For 9 crystals of space group P2/m that contain selenium, I calculated the lattice parameter a, formation energy and lattice parameter b with rev-vdW-DF2, using CP2K. The values are collected below.

| crystal | a (Å) | formation energy (eV/atom) | b (Å) |
|---|---|---|---|
| PtWSe4 | 5.66 | −0.19 | 3.570 |
| WSnSe4 | 5.87 | −0.26 | 3.628 |
| HfPdSe4 | 5.99 | −0.77 | 3.767 |
| TaSnSe4 | 6.03 | −0.54 | 3.704 |
| TaGaSe4 | 6.04 | −0.56 | 3.589 |
| HfPtSe4 | 6.10 | −0.80 | 3.769 |
| ZrHf3Se8 | 6.22 | −1.40 | 3.762 |
| HfTaSe4 | 6.22 | −1.10 | 3.602 |
| Sc4Te3Se3 | 6.92 | −1.45 | 3.993 |

The highest formation energy in the table belongs to PtWSe4 (−0.19 eV/atom), and the lowest to Sc4Te3Se3 (−1.45 eV/atom). The lattice parameter a and the formation energy broadly move in opposite directions. Crystals with a larger lattice parameter a mostly have a lower formation energy.

This does not hold for TaSnSe4 and HfPdSe4. Although the lattice parameter a of TaSnSe4 is larger (6.03 Å compared with 5.99 Å), its formation energy is higher (−0.54 eV/atom compared with −0.77 eV/atom). The 4 crystals that contain hafnium have a mean formation energy of −1.02 eV/atom, against −0.60 eV/atom for the others.